The table lists surface energy, mean nearest-neighbour distance, band gap and ionisation energy for 13 films that contain oxygen, all calculated with PBE+D3(BJ) in CP2K.

```
crystal         crystal structure    film  surface energy (J/m²)  mean nearest-neighbour distance (Å)  band gap (eV)  ionisation energy (eV)
LaBiSe2O(100)              P4/nmm   8.2 Å                  0.683                               2.5409            0.7                     4.9
Bi2TeO2(101)               I4/mmm   7.6 Å                  0.771                               2.4022            0.9                     4.3
NaLaO2(11-20)                R-3m   5.4 Å                  1.468                               2.3427            1.7                     3.3
CeO2(111)                fluorite   6.3 Å                  0.997                               2.3421            1.8                     6.3
MgO(001)                rock salt   8.5 Å                  1.426                               2.1246            3.6                     5.2
In2O3(0001)                  R-3c   9.7 Å                  1.350                               2.1087            1.3                     6.5
SnO2(100)                  rutile  12.1 Å                  1.407                               2.0702            1.1                     8.1
Zn3SO2(100)                  Imm2   5.2 Å                  0.881                               1.9841            1.9                     6.0
TeO2(001)                P4_32_12   7.4 Å                  0.493                               1.9639            2.8                     6.4
AlGaO3(10-11)                 R-3   8.1 Å                  2.098                               1.8150            2.6                     7.2
Ga2SiGeO7(010)                 Cm   8.1 Å                  1.507                               1.7502            2.0                     7.5
SiO2(110)                  rutile  14.8 Å                  1.675                               1.7452            3.8                     8.0
GeO2(0001)                 P3_221   5.7 Å                  1.728                               1.7150            1.9                     8.2
```

Range of mean nearest-neighbour distance: from 1.7150 Å for GeO2(0001) up to 2.5409 Å for LaBiSe2O(100). On the whole, crystals with a larger mean nearest-neighbour distance have a lower ionisation energy, though not without exception. SnO2(100) goes against this: its mean nearest-neighbour distance is larger than that of AlGaO3(10-11) (2.0702 Å against 1.8150 Å), yet its ionisation energy of 8.1 eV is higher than the 7.2 eV of AlGaO3(10-11).